### Work function, density of states near the Fermi level and surface energy for a set of films that contain arsenic

Each of the 8 films that contain arsenic in the table was calculated with PBE using Quantum ESPRESSO 7.5, and the columns give their work function, density of states near the Fermi level and surface energy.

```
crystal         crystal structure    film  work function (eV)  DOS within 0.2 eV of the Fermi level (states/eV per atom)  surface energy (J/m²)
TaNbAsP(100)                 Imm2  10.2 Å                 4.7                                                        0.5                    2.3
TaSiAs(100)                P4/nmm   5.3 Å                 4.7                                                        0.9                    2.0
GaNi2As(100)               Pmn2_1   5.2 Å                 4.7                                                        0.7                    1.2
CaV2As2(11-20)              P-3m1   5.9 Å                 3.6                                                        0.7                    1.0
LaPd2As2(100)              I4/mmm   8.7 Å                 3.9                                                        0.5                    1.0
Al5As2N3(100)               I-4m2   7.1 Å                 3.9                                                        0.1                    0.8
YAs(001)                rock salt  11.7 Å                 4.0                                                        0.1                    0.7
BaYAs(100)                 I4/mmm   6.7 Å                 2.1                                                        1.1                    0.2
```

If the crystals are sorted by density of states near the Fermi level, their work function shows no clear pattern.